# Crystals with the zinc-blende structure, transverse speed of sound, longitudinal speed of sound, Young's modulus and Poisson's ratio

This table lists the transverse speed of sound, longitudinal speed of sound, Young's modulus and Poisson's ratio of 16 crystals with the zinc-blende structure, which I calculated with PET-OMAD-S+D3(BJ) in UPET.

| crystal | transverse speed of sound (km/s) | longitudinal speed of sound (km/s) | Young's modulus (GPa) | Poisson's ratio |
|---|---|---|---|---|
| GaAs | 2.635 | 4.7 | 96.26 | 0.27 |
| CdS | 1.763 | 4.1 | 43.11 | 0.39 |
| BP | 6.669 | 10.6 | 321.87 | 0.18 |
| BN | 9.808 | 15.3 | 785.88 | 0.15 |
| AlP | 4.207 | 7.7 | 110.12 | 0.29 |
| BAs | 4.552 | 7.3 | 263.18 | 0.19 |
| GaP | 3.265 | 5.8 | 115.85 | 0.27 |
| InSb | 1.866 | 3.3 | 51.95 | 0.27 |
| InP | 2.524 | 4.8 | 81.72 | 0.31 |
| InAs | 2.085 | 4.0 | 65.60 | 0.31 |
| AlSb | 2.629 | 4.7 | 77.01 | 0.27 |
| CdSe | 1.528 | 3.6 | 37.77 | 0.39 |
| InN | 2.695 | 5.4 | 136.09 | 0.34 |
| LiBr | 1.369 | 3.2 | 16.17 | 0.38 |
| CuBr | 1.242 | 3.6 | 25.04 | 0.43 |
| AlN | 5.913 | 10.4 | 290.68 | 0.26 |

In this table BN reaches the highest longitudinal speed of sound, 15.3 km/s, while LiBr has the lowest longitudinal speed of sound, 3.2 km/s. As a rule, the transverse speed of sound is higher where the longitudinal speed of sound is higher, though not in every case. InP has a higher longitudinal speed of sound than GaAs (4.8 km/s against 4.7 km/s), yet its transverse speed of sound is lower (2.524 km/s against 2.635 km/s). Of the crystals in the table, 3 contain boron. Their mean longitudinal speed of sound is 11.1 km/s, while the others average 5.0 km/s. I see a steady fall of the longitudinal speed of sound along InN 5.4 km/s, InP 4.8 km/s, InAs 4.0 km/s, InSb 3.3 km/s, where a single element moves down a group.